## Tabulated elastic constant C12, elastic constant C11 and transverse speed of sound for crystals of two elements

Here we turn to 7 crystals of two elements. Their elastic constant C12, elastic constant C11 and transverse speed of sound, as listed in the table, come from calculations with bond-order performed in LAMMPS 22 Jul 2025.

```
crystal,structure,C12 (GPa),C11 (GPa),transverse speed of sound (km/s)
ZnTe,wurtzite,46,87.87,1.92
CdTe,zinc blende,29,51.97,1.64
GaAs,wurtzite,50,132.20,2.78
CdSe,zinc blende,44,70.57,1.79
ZnTe,zinc blende,48,78.29,1.90
CdTe,wurtzite,28,59.36,1.64
GaAs,zinc blende,54,118.21,2.78
```

Taken together, the 4 crystals that contain tellurium reach a mean transverse speed of sound of 1.77 km/s. For the remaining crystals the mean is 2.45 km/s. Where the transverse speed of sound is higher, the elastic constant C11 is usually higher too.